Calculated formation energy, Fermi velocity and mean nearest-neighbour distance for 7 crystals of space group P4/mmm are given in the table. The calculations used BEEF-vdW as implemented in VASP.

```json
[
  {"crystal": "AlGaCo2", "formation energy (eV/atom)": -0.43, "mean Fermi velocity (×10⁵ m/s)": 2.34, "mean nearest-neighbour distance (Å)": 2.4849},
  {"crystal": "AlGaIr2", "formation energy (eV/atom)": -0.66, "mean Fermi velocity (×10⁵ m/s)": 3.39, "mean nearest-neighbour distance (Å)": 2.6282},
  {"crystal": "In2Co", "formation energy (eV/atom)": 0.08, "mean Fermi velocity (×10⁵ m/s)": 4.41, "mean nearest-neighbour distance (Å)": 2.7055},
  {"crystal": "In2Rh", "formation energy (eV/atom)": -0.27, "mean Fermi velocity (×10⁵ m/s)": 6.46, "mean nearest-neighbour distance (Å)": 2.7937},
  {"crystal": "TaRh", "formation energy (eV/atom)": -0.45, "mean Fermi velocity (×10⁵ m/s)": 5.91, "mean nearest-neighbour distance (Å)": 2.8089},
  {"crystal": "TaPd", "formation energy (eV/atom)": -0.23, "mean Fermi velocity (×10⁵ m/s)": 4.87, "mean nearest-neighbour distance (Å)": 2.8285},
  {"crystal": "TaPt", "formation energy (eV/atom)": -0.59, "mean Fermi velocity (×10⁵ m/s)": 5.92, "mean nearest-neighbour distance (Å)": 2.8325}
]
```

There is a general tendency for the mean nearest-neighbour distance to be larger in crystals whose Fermi velocity is higher, with some departures. This does not hold for In2Rh and TaPd. Although the Fermi velocity of In2Rh is higher (6.46 ×10⁵ m/s compared with 4.87 ×10⁵ m/s), its mean nearest-neighbour distance is smaller (2.7937 Å compared with 2.8285 Å). The 3 crystals that contain tantalum have a mean Fermi velocity of 5.57 ×10⁵ m/s, against 4.15 ×10⁵ m/s for the others.